# A comparison of films with (11-20) faces that contain bismuth by band gap, electron affinity and ionisation energy

This table contains 7 films with (11-20) faces that contain bismuth together with their band gap, electron affinity and ionisation energy. None of the values were taken from elsewhere, since I calculated all of them with HSE06@PBE in GPAW. The atomic positions and cell shapes come from a relaxation that I had done before with PBE.

<table>
<tr><th>crystal</th><th>crystal structure</th><th>film</th><th>band gap (eV)</th><th>electron affinity (eV)</th><th>ionisation energy (eV)</th></tr>
<tr><td>BiSb(11-20)</td><td>–</td><td>9 Å, Sb at the surface</td><td>0.38</td><td>4.20</td><td>4.6</td></tr>
<tr><td>Al2Ga2BiSb2P(11-20)</td><td>–</td><td>9 Å, P at the surface</td><td>1.07</td><td>3.92</td><td>5.0</td></tr>
<tr><td>LaBiS3(11-20)</td><td>P3m1</td><td>4.6 Å</td><td>2.31</td><td>3.69</td><td>6.0</td></tr>
<tr><td>Zr2Rh2BiSb(11-20)</td><td>R3m</td><td>9.0 Å</td><td>0.50</td><td>3.54</td><td>4.0</td></tr>
<tr><td>NaBiTe2(11-20)</td><td>R-3m</td><td>9.0 Å</td><td>1.75</td><td>3.51</td><td>5.3</td></tr>
<tr><td>SrMg2Bi2(11-20)</td><td>P-3m1</td><td>9.7 Å</td><td>1.17</td><td>3.17</td><td>4.3</td></tr>
<tr><td>YBiO3(11-20)</td><td>P3m1</td><td>7.5 Å</td><td>3.78</td><td>1.47</td><td>5.2</td></tr>
</table>

The electron affinity and the band gap mostly move in opposite directions: when the electron affinity is larger, the band gap is usually smaller. An example that breaks the pattern is LaBiS3(11-20) compared with SrMg2Bi2(11-20). Its electron affinity (3.69 eV) is larger than that of SrMg2Bi2(11-20) (3.17 eV), and still its band gap (2.31 eV) is larger than the 1.17 eV of SrMg2Bi2(11-20). At the top of the range for electron affinity is BiSb(11-20) with 4.20 eV, and at the bottom is YBiO3(11-20) with 1.47 eV. If I only take the 3 crystals that contain antimony, the mean electron affinity is 3.89 eV. The other crystals give a mean of 2.96 eV.